Below are density, elastic constant C44 and Young's modulus of 6 crystals that contain molybdenum. None of the values is measured. They were computed in SIESTA with vdW-DF-C09. Mean atomic mass comes from the chemical formula, not from the calculations.

| crystal | structure | density (g/cm³) | C44 (GPa) | mean atomic mass (u) | Young's modulus (GPa) |
|---|---|---|---|---|---|
| WMo | CsCl type | 14.85 | 133.0 | 139.9 | 378.0 |
| HfCdMoO6 | P312 | 7.09 | 44.5 | 53.6 | 140.8 |
| Ba2CaMoO6 | I4/m | 5.76 | 6.5 | 50.7 | 85.2 |
| CdMoSiO6 | P312 | 5.49 | 47.0 | 36.9 | 150.3 |
| MoS2 | P6_3/mmc | 5.12 | 25.8 | 53.4 | 118.0 |
| MoSnS4 | P-6m2 | 4.86 | 9.0 | 57.1 | 73.2 |

The Young's modulus and the elastic constant C44 tend to rise together. Crystals with a higher Young's modulus mostly have a higher elastic constant C44. Ba2CaMoO6 goes against this trend. Its Young's modulus is higher than that of MoSnS4, 85.2 GPa against 73.2 GPa. Yet its elastic constant C44 is lower, 6.5 GPa against 9.0 GPa. The elastic constant C44 spans from 6.5 GPa for Ba2CaMoO6 to 133.0 GPa for WMo.